We report the Fermi velocity and lattice parameter a of 14 crystals of space group I4/mmm. All values were obtained from LDA calculations performed with Quantum ESPRESSO.

| crystal | mean Fermi velocity (×10⁵ m/s) | a (Å) |
|---|---|---|
| TaW2 | 8.629 | 3.163 |
| ScAu2 | 5.810 | 3.473 |
| Nb2W | 5.621 | 3.198 |
| ScAg2 | 5.260 | 3.462 |
| ScCu2 | 5.091 | 3.208 |
| TaNi3 | 4.569 | 3.554 |
| V2W | 4.498 | 3.000 |
| TiSi2 | 4.306 | 3.144 |
| NbNi3 | 4.184 | 3.556 |
| TaAu2 | 3.914 | 3.391 |
| HfAu2 | 3.011 | 3.492 |
| NbAl3 | 2.955 | 3.791 |
| Ti2Cd | 2.907 | 2.783 |
| VNi3 | 2.851 | 3.443 |

The present results reveal no clear association between lattice parameter a and Fermi velocity. The Fermi velocity ranges from 2.851 ×10⁵ m/s for VNi3 to 8.629 ×10⁵ m/s for TaW2.